# Notes on maximum atomic spin moments of crystals of space group P-6m2

For 9 crystals of space group P-6m2 I calculated the maximum atomic spin moments with TPSS, using VASP. The results are in the table. The geometries come from an earlier relaxation with PBEsol. Unlike the other columns, the mean atomic mass follows directly from the formula.

| crystal | mean atomic mass (u) | max. spin moment of an atom (μB) |
|---|---|---|
| ZrFe6SiGe5 | 63 | 1.461 |
| CoNi2Ru | 69 | 1.780 |
| CoRu5 | 94 | 1.192 |
| CoNi2Pd | 71 | 1.804 |
| TaMn6Al3As3 | 63 | 2.033 |
| ZrCrN2 | 43 | 1.789 |
| ZrMn6Al3As3 | 56 | 2.075 |
| MnGa2SiO6 | 32 | 4.048 |
| TiMn6Al3As3 | 53 | 2.076 |

Of all entries, MnGa2SiO6 comes out with the largest maximum atomic spin moment (4.048 μB). The smallest maximum atomic spin moment is that of CoRu5, at 1.192 μB. On the whole, the mean atomic mass is lower where the maximum atomic spin moment is larger. An exception is CoNi2Pd: its maximum atomic spin moment is larger than that of ZrFe6SiGe5 (1.804 μB against 1.461 μB), yet its mean atomic mass is higher (71 u against 63 u). Likewise, TaMn6Al3As3 does not follow the trend when set against ZrCrN2: with 2.033 μB its maximum atomic spin moment is larger than the 1.789 μB of ZrCrN2, and still its mean atomic mass is higher (63 u vs. 43 u).